Here are 8 sheets that contain tungsten with their mean nearest-neighbour distance and band gap. Every value was computed with RPBE, and the runs were done in VASP 6.6.1.

| crystal | mean nearest-neighbour distance (Å) | band gap (eV) |
|---|---|---|
| WTe2 | 2.75 | 0.992 |
| WTeSe | 2.63 | 1.279 |
| WSeS | 2.49 | 0.000 |
| W2TeS3 | 2.48 | 1.476 |
| WS2 | 2.43 | 1.746 |
| WMo2S6 | 2.42 | 1.518 |
| ReWMoS6 | 2.41 | 0.000 |
| Re2WS6 | 2.41 | 0.000 |

The mean nearest-neighbour distance does not follow the band gap in any obvious way here.